Shear modulus, density, bulk modulus and elastic constant C33 of crystals of three elements

The shear modulus, density, bulk modulus and elastic constant C33 shown here were calculated for 7 crystals of three elements with UPET 0.3.1 at the PET-OMat-S level.

```
crystal             shear modulus (GPa)  density (g/cm³)  bulk modulus (GPa)  C33 (GPa)
V2Ir9W (R3m)                        199           19.492                 341      671.2
Ti4NbN5 (R-3m)                      142            5.949                 275      424.7
Zr3W2N5 (P-6m2)                     169           10.314                 271      553.4
CoNi2Pt (R3m)                        97           12.502                 206      358.9
TiAlPt2 (P4/mmm)                     62           12.820                 178      252.9
EuMnO2 (R-3m)                        42            7.120                 110      184.9
ScTl3C3 (P6_3/mmc)                   37            9.446                  83       99.0
```

A higher shear modulus tends to come with a higher bulk modulus. Compare Zr3W2N5 and Ti4NbN5. With 169 GPa, the shear modulus of Zr3W2N5 is higher than the 142 GPa of Ti4NbN5, yet its bulk modulus, 271 GPa, is lower than 275 GPa. V2Ir9W has the highest bulk modulus in the table (341 GPa), and ScTl3C3 has the lowest bulk modulus (83 GPa).